**Table of films with (10-11) faces with mean nearest-neighbour distance and electron affinity**

Below are 9 films with (10-11) faces. The columns give their mean nearest-neighbour distance and electron affinity. These values come from HSE06 calculations in the unnamed plane-wave code.

| crystal | crystal structure | film | mean nearest-neighbour distance (Å) | electron affinity (eV) |
|---|---|---|---|---|
| CaSnO3(10-11) | R-3 | 4.5 Å | 2.105 | 1.63 |
| SrMg2As2(10-11) | P-3m1 | 13.5 Å | 2.749 | 2.10 |
| SrTa2O6(10-11) | P-31m | 10.4 Å | 1.967 | 2.18 |
| Hf2CN4(10-11) | P-3m1 | 11.3 Å | 1.708 | 2.43 |
| MgGeO3(10-11) | R-3 | 8.2 Å | 1.844 | 2.83 |
| TiZnO3(10-11) | R-3 | 8.4 Å | 1.849 | 3.15 |
| ZrGe2O6(10-11) | P-31m | 12.4 Å | 1.863 | 3.22 |
| CoAs2O6(10-11) | P-31m | 9.1 Å | 1.811 | 4.64 |
| GeO2(10-11) | P3_121 | 13.8 Å | 1.708 | 6.53 |

The mean nearest-neighbour distance mostly falls as the electron affinity grows. A few crystals may break this pattern. Compare ZrGe2O6(10-11) with Hf2CN4(10-11). The electron affinity is larger for ZrGe2O6(10-11), at 3.22 eV against 2.43 eV. The mean nearest-neighbour distance of ZrGe2O6(10-11), 1.863 Å, is nevertheless larger than that of Hf2CN4(10-11), 1.708 Å.